Each row gives mean nearest-neighbour distance, elastic constant C11 and shear modulus for one of 12 crystals that contain lead. The numbers were calculated with MACE-MPA-0+D3(BJ), using MACE 0.3.16.

| crystal | structure | mean nearest-neighbour distance (Å) | C11 (GPa) | shear modulus (GPa) |
|---|---|---|---|---|
| TlPbI3 | cubic perovskite | 3.3587 | 49 | 5.8 |
| CsRbPb2Cl6 | P4/mmm | 3.0582 | 51 | 9.6 |
| Zn2PbI6 | R3m | 2.9731 | 36 | 8.3 |
| TiPbSeO2 | P4/mmm | 2.2669 | 241 | 54.8 |
| PbZrO3 | cubic perovskite | 2.2657 | 313 | 76.4 |
| Sr2ZrPbO6 | Fm-3m | 2.2604 | 271 | 69.1 |
| Ca2ZrPbO6 | P4/mmm | 2.2472 | 232 | 65.5 |
| ZrTiPb2O6 | Fm-3m | 2.1601 | 298 | 20.2 |
| HfTiPb2O6 | Fm-3m | 2.1575 | 310 | 71.6 |
| Sr2TiPbO6 | Fm-3m | 2.1553 | 268 | 72.5 |
| BaTi2PbO6 | Fm-3m | 2.1542 | 293 | 100.6 |
| SrTi2PbO6 | Fm-3m | 2.1304 | 314 | 102.7 |

Crystals with a higher shear modulus mostly have a higher elastic constant C11 as well. The tendency does not hold for Sr2TiPbO6 compared with ZrTiPb2O6. Sr2TiPbO6 has the higher shear modulus, 72.5 GPa against 20.2 GPa. Its elastic constant C11 of 268 GPa is still lower than the 298 GPa of ZrTiPb2O6. The elastic constant C11 ranges from 36 GPa for Zn2PbI6 to 314 GPa for SrTi2PbO6. Averaged over the 9 crystals that contain oxygen, the elastic constant C11 is 282 GPa. For the rest it is 45 GPa.